Band gaps of crystals that contain carbon

The numbers in this table are calculated, not measured: band gaps for 7 crystals that contain carbon, from rVV10 runs in VASP 6.6.1. Mean atomic mass is worked out from the formula, not computed in the runs.

```
crystal            mean atomic mass (u)  band gap (eV)
GePb2C2 (R3m)                     102.2          0.000
HfSi3Ge2C2 (P3m1)                  54.0          0.000
Ti4AlGeC2 (P-6m2)                  39.4          0.000
GeSiC2 (P-6m2)                     31.2          1.511
Se2C (P4_2/mnm)                    56.7          1.561
H9C11O (P-1)                        7.5          1.958
H4SeC7 (Pbca)                      13.9          2.391
```

On the whole, crystals with a higher mean atomic mass have a smaller band gap, though not every pair follows this. Compare Se2C with Ti4AlGeC2: mean atomic mass is 56.7 u and 39.4 u, band gap is 1.561 eV and 0.000 eV. So Se2C has the higher mean atomic mass but the larger band gap.